### Crystals of space group Fd-3m: volume per atom, net spin moment per atom and density

Below are volume per atom, net spin moment per atom and density for 11 crystals of space group Fd-3m. Every value is a calculated result. The calculations used PBEsol and were run in VASP 6.6.1.

| crystal | volume per atom (Å³) | net moment per atom (μB) | density (g/cm³) |
|---|---|---|---|
| Y2Mn2O7 | 10.9 | 0.545 | 5.548 |
| Zn2Re2O7 | 11.6 | 0.123 | 8.040 |
| La2V2O7 | 12.3 | 0.182 | 6.036 |
| Y2Mn2S7 | 19.3 | 0.548 | 4.014 |
| CoCu | 10.9 | 0.791 | 9.358 |
| Y2Mn2Se7 | 22.6 | 0.561 | 5.610 |
| NiPd | 12.7 | 0.532 | 10.780 |
| V2Si2O7 | 8.6 | 0.364 | 4.747 |
| CoNi | 10.3 | 1.114 | 9.437 |
| Ta2Mn2O7 | 12.1 | 0.909 | 7.256 |
| Mn2Cd2O7 | 10.6 | 0.364 | 6.351 |

The net spin moment per atom is largest for CoNi (1.114 μB) and smallest for Zn2Re2O7 (0.123 μB). The density does not follow the net spin moment per atom in any clear way here.

The series Y2Mn2O7 0.545 μB, Y2Mn2S7 0.548 μB, Y2Mn2Se7 0.561 μB replaces one element by the next one down its group. Each step raises the net spin moment per atom. Of the crystals in the table, 6 contain oxygen. Their mean net spin moment per atom is 0.414 μB. For the rest the mean is 0.709 μB.